Calculated here with r2SCAN in GPAW 26.7.0: lattice parameter a and density of states near the Fermi level of 8 crystals with the fluorite structure, one row per crystal.

| crystal | a (Å) | DOS within 0.2 eV of the Fermi level (states/eV per atom) |
|---|---|---|
| ScH2 | 4.7634 | 0.2 |
| IrO2 | 4.9094 | 0.5 |
| YH2 | 5.1949 | 0.2 |
| MnSi2 | 5.5399 | 0.5 |
| LaH2 | 5.6661 | 0.3 |
| MoSi2 | 5.8371 | 0.8 |
| HfCl2 | 6.2219 | 1.4 |
| HfSi2 | 6.2501 | 0.7 |

The lattice parameter a of HfCl2 is 6.2219 Å, close to the 6.2501 Å of HfSi2, yet the density of states near the Fermi level is 1.4 states/eV per atom for one and 0.7 states/eV per atom for the other. As a rule, though with exceptions, the density of states near the Fermi level is higher in crystals whose lattice parameter a is larger.

Compared with IrO2, LaH2 has a larger lattice parameter a, 5.6661 Å against 4.9094 Å, and nevertheless a lower density of states near the Fermi level, 0.3 states/eV per atom against 0.5 states/eV per atom. Among the 3 crystals that contain hydrogen, the mean density of states near the Fermi level comes to 0.2 states/eV per atom, while the others have a mean of 0.8 states/eV per atom.